# Crystals of the WC type: lattice parameter c and density of states near the Fermi level

Below you'll find 12 crystals of the WC type with their lattice parameter c and density of states near the Fermi level. These are calculated values. The method was PBEsol, run in Quantum ESPRESSO.

| crystal | c (Å) | DOS within 0.2 eV of the Fermi level (states/eV per atom) |
|---|---|---|
| NbS | 3.284 | 0.595 |
| GaP | 3.114 | 0.401 |
| PbSb | 5.808 | 0.551 |
| VN | 2.621 | 0.152 |
| NbN | 2.856 | 0.119 |
| NiAg | 4.366 | 1.156 |
| ZrN | 2.891 | 0.740 |
| TaN | 2.871 | 0.035 |
| AlNi | 3.789 | 0.375 |
| TaCo | 4.107 | 1.349 |
| NiPd | 4.179 | 1.932 |
| CoPd | 4.193 | 0.997 |

NiPd has the highest density of states near the Fermi level in the table, at 1.932 states/eV per atom. TaN has the lowest, at 0.035 states/eV per atom. Crystals with a higher density of states near the Fermi level mostly have a larger lattice parameter c as well. It is a tendency, not a strict rule. TaCo and PbSb go against this. TaCo has the higher density of states near the Fermi level, 1.349 states/eV per atom against 0.551 states/eV per atom. Yet its lattice parameter c is smaller, 4.107 Å against 5.808 Å.